For 9 crystals that contain oxygen, the minimum direct gaps were calculated with PBEsol. The calculations were run in GPAW 26.7.0 with local orbitals, and the results are collected in the table below. The structures were not relaxed at the level used here. They were relaxed beforehand with PBE. The mean atomic mass is determined by the formula and does not depend on the calculations.

| crystal | minimum direct gap (eV) | mean atomic mass (u) |
|---|---|---|
| Hf2SnO6 (Immm) | 1.8 | 63.5 |
| Ta3SbO10 (Pm) | 1.4 | 58.9 |
| SnSiO4 (I4_1/amd) | 1.6 | 35.1 |
| ScNbPb2O6 (Amm2) | 2.7 | 64.8 |
| ZrHf2O6 (Immm) | 3.3 | 60.5 |
| ScTaO4 (Cmmm) | 2.3 | 48.3 |
| SnO2 (Pbcn) | 0.7 | 50.2 |
| CaMoO4 (I4_1/a) | 3.1 | 33.3 |
| ZrHgB2O6 (R-3) | 2.9 | 40.9 |

- The minimum direct gap ranges from 0.7 eV for SnO2 to 3.3 eV for ZrHf2O6.
- Knowing the minimum direct gap of a crystal in this table says little about its mean atomic mass.
- The 3 crystals that contain tin have a mean minimum direct gap of 1.4 eV. For the others, the mean is 2.6 eV.